Let's start with the table. It holds the mean nearest-neighbour distance and surface energy of 9 films with (110) faces that contain niobium, all computed with LDA in GPAW 26.7.0.

| crystal | crystal structure | film | mean nearest-neighbour distance (Å) | surface energy (J/m²) |
|---|---|---|---|---|
| NbAs2(110) | C2/m | 9.3 Å | 2.5709 | 1.648 |
| Nb(110) | bcc | 6.9 Å | 2.7621 | 2.447 |
| NbNiSi(110) | half-Heusler | 3.9 Å | 2.3264 | 2.368 |
| TiNbGa2(110) | Pmmm | 9.1 Å | 2.6929 | 1.834 |
| NbAlRu2(110) | P4/mmm | 6.5 Å | 2.5673 | 2.652 |
| TaNbWC3(110) | I4mm | 8.8 Å | 2.0985 | 1.766 |
| NbP(110) | I4_1md | 5.8 Å | 2.4376 | 2.627 |
| TaNbC2(110) | P4/mmm | 8.9 Å | 2.1115 | 1.917 |
| NbMo(110) | I4_1/amd | 4.5 Å | 2.5289 | 2.903 |

If you scan the surface energy column, the top value belongs to NbMo(110) with 2.903 J/m² and the bottom value to NbAs2(110) with 1.648 J/m². Sorting by surface energy tells you little about the mean nearest-neighbour distance. The two don't follow each other in any obvious way in this set.